## Computed mean nearest-neighbour distance, layer spacing and interlayer binding energy for sheets that contain selenium

The table below lists the mean nearest-neighbour distance, layer spacing and interlayer binding energy of 14 sheets that contain selenium, all calculated with PET-OMAD-S+D3(BJ) in UPET.

```
crystal                          form  mean nearest-neighbour distance (Å)  layer spacing (Å)  binding energy of the two layers (J/m²)
Bi2Te2Se         parallel, Te over Bi                               3.0095             9.9891                                    0.614
Y2Te2Se          parallel, Te over Te                               2.9270            10.3733                                    0.435
Sb2TeSe2         parallel, Se over Te                               2.8437             9.3457                                    0.710
ScSbTe2Se        parallel, Se over Te                               2.8134            10.3910                                    0.444
ScBiTeSe2     turned 180°, Te over Bi                               2.7961             9.6041                                    0.679
InSe          turned 180°, Se over Se                               2.6252             8.8079                                    0.322
SnSeS              parallel, S over S                               2.6151             5.6892                                    0.504
GaInTeSe         parallel, Se over Te                               2.6092             8.7980                                    0.332
In2SeS            parallel, S over Se                               2.5667             8.6782                                    0.300
ZnSnSe2    parallel, Se over a hollow                               2.5277             7.6159                                    0.536
MoSe2         turned 180°, Se over Mo                               2.5025             6.2120                                    0.839
MoSeS            parallel, Se over Mo                               2.4234             5.9846                                    0.869
Al2SeS         turned 180°, Se over S                               2.3693             8.3508                                    0.303
SiSeS             parallel, Se over S                               2.3512             6.3083                                    0.346
```

The layer spacing ranges from 5.6892 Å for SnSeS to 10.3910 Å for ScSbTe2Se. As a rule, though not always, a crystal with a larger mean nearest-neighbour distance also has a larger layer spacing. SnSeS and Al2SeS show that the rule can fail. The mean nearest-neighbour distance is larger for SnSeS (2.6151 Å) than for Al2SeS (2.3693 Å), whereas the layer spacing is smaller for SnSeS (5.6892 Å) than for Al2SeS (8.3508 Å). Among the entries, 6 crystals contain tellurium. Their layer spacing averages 9.7502 Å, while the others average 7.2059 Å.